Table of lattice parameter c, mean nearest-neighbour distance and Young's modulus for crystals with the rutile structure

The table below lists the lattice parameter c, mean nearest-neighbour distance and Young's modulus of 6 crystals with the rutile structure, as calculated with r2SCAN+D3(BJ)-ATM in the unnamed plane-wave code.

| crystal | c (Å) | mean nearest-neighbour distance (Å) | Young's modulus (GPa) |
|---|---|---|---|
| HfO2 | 3.2175 | 2.08 | 282 |
| SnO2 | 3.1975 | 2.05 | 256 |
| IrO2 | 3.1589 | 1.96 | 288 |
| VO2 | 2.8265 | 1.91 | 316 |
| GeO2 | 2.8676 | 1.88 | 376 |
| SiO2 | 2.6660 | 1.76 | 553 |

No crystal in the table exceeded SiO2 in Young's modulus (553 GPa), and none fell below SnO2 (256 GPa). On the whole, where the Young's modulus was higher, the mean nearest-neighbour distance was smaller. Compared with SnO2, HfO2 had a higher Young's modulus, 282 GPa against 256 GPa, and yet a larger mean nearest-neighbour distance, 2.08 Å against 2.05 Å, contrary to the tendency.